### Calculated distance to the site's neighbours and change in volume per atom of point defects in crystals that contain scandium

The table lists 11 point defects in crystals that contain scandium together with their distance to the site's neighbours and change in volume per atom. All values were calculated with PBEsol in the unnamed plane-wave code.

| crystal | crystal structure | defect | mean distance to neighbours (Å) | change in volume (%) |
|---|---|---|---|---|
| Sc9ZrIn2 | P4/mmm | 5.56% Hf | 3.130 | -0.421 |
| Sc6InCd | P-6m2 | Hg-doped, cell of 48 atoms | 3.128 | -0.302 |
| ScFeBi2O6 | R3 | 16.7% Cl | 2.878 | 19.991 |
| Sc2Se3 | R-3 | Sn-doped, cell of 40 atoms | 2.797 | 0.802 |
| ScTlS2 | P6_3/mmc | Sn-doped, +1% biaxial strain in the (0001) plane, cell of 32 atoms | 2.647 | 0.371 |
| Y2Sc2InN5 | R3m | Si-doped, cell of 30 atoms | 2.591 | 4.324 |
| Y2Sc3N5 | R-3m | 2.86% O | 2.321 | -0.164 |
| ScAlN2 | Cm | Pb-doped, cell of 36 atoms | 2.260 | 3.158 |
| ScInSi2O7 | C2 | Sn-doped, cell of 44 atoms | 2.245 | 0.579 |
| Sc4C3 | I-43d | Ti-doped, cell of 56 atoms | 2.071 | -0.695 |
| Ba2ScNbO6 | Fm-3m | 14.3% Ti | 1.981 | -0.322 |

The distance to the site's neighbours ranges from 1.981 Å for Ba2ScNbO6 with 14.3% Ti to 3.130 Å for Sc9ZrIn2 with 5.56% Hf. So Sc9ZrIn2 with 5.56% Hf has the largest value, and Ba2ScNbO6 with 14.3% Ti has the smallest. Sorting by the change in volume per atom does not put the distance to the site's neighbours in any clear order. The two quantities appear unrelated here. The mean distance to the site's neighbours depends on the group. It is 2.774 Å for the 4 crystals that contain indium. It is 2.422 Å for those that do not.